Calculated minimum direct gap, elastic constant C44, Young's modulus and volume per atom of crystals that contain cadmium

This table collects 16 crystals that contain cadmium together with their minimum direct gap, elastic constant C44, Young's modulus and volume per atom. The values come from calculations with r2SCAN+rVV10, run in VASP.

| crystal | structure | minimum direct gap (eV) | C44 (GPa) | Young's modulus (GPa) | volume per atom (Å³) |
|---|---|---|---|---|---|
| CdTe | wurtzite | 1.2 | 10.97 | 36 | 34.75 |
| KCdCl3 | cubic perovskite | 3.4 | 11.01 | 41 | 27.53 |
| MgCdHgTe3 | P3m1 | 0.7 | 11.58 | 36 | 34.36 |
| CdSe | wurtzite | 1.1 | 12.03 | 39 | 28.61 |
| Cd4Se3S | P3m1 | 1.1 | 12.27 | 40 | 27.73 |
| MgCdHgSe3 | P3m1 | 0.6 | 12.47 | 40 | 27.90 |
| RbCdCl3 | cubic perovskite | 3.3 | 12.76 | 44 | 27.84 |
| KCdF3 | cubic perovskite | 5.6 | 13.91 | 66 | 16.80 |
| MgCdHgS3 | P3m1 | 1.1 | 14.06 | 45 | 24.42 |
| CsCdCl3 | cubic perovskite | 3.0 | 15.47 | 48 | 28.49 |
| CdSe | zinc blende | 1.0 | 21.45 | 39 | 28.58 |
| Cd2SeS | P-4m2 | 1.2 | 22.55 | 42 | 26.84 |
| CdH2O2 | P-3m1 | 2.6 | 22.67 | 71 | 9.71 |
| CdS | zinc blende | 1.5 | 24.39 | 44 | 25.14 |
| CdF2 | fluorite | 4.2 | 26.16 | 98 | 12.99 |
| CdS | rock salt | 2.4 | 36.77 | 104 | 20.13 |

The elastic constant C44 runs from 10.97 GPa for CdTe up to 36.77 GPa for CdS (rock salt). As a general tendency, the Young's modulus is higher where the elastic constant C44 is higher. Here is one case that does not fit: the elastic constant C44 is 21.45 GPa for CdSe (zinc blende) and 12.76 GPa for RbCdCl3, while the Young's modulus is 39 GPa for CdSe (zinc blende) and 44 GPa for RbCdCl3, so CdSe (zinc blende) has the lower Young's modulus of the two. Likewise, Cd2SeS has a higher elastic constant C44 than KCdF3 (22.55 GPa and 13.91 GPa), and still its Young's modulus (42 GPa) is lower than that of KCdF3 (66 GPa). For Cd2SeS, the elastic constant C44 is 22.55 GPa and the Young's modulus is 42 GPa. For CdH2O2, the elastic constant C44 is close at 22.67 GPa, but the Young's modulus is clearly different at 71 GPa. Averaged over the 5 crystals that contain sulfur, the elastic constant C44 is 22.01 GPa. Over all the others, it is 15.50 GPa. In the series MgCdHgS3 14.06 GPa, MgCdHgSe3 12.47 GPa, MgCdHgTe3 11.58 GPa, one element moves down its group step by step, and the elastic constant C44 decreases with each step.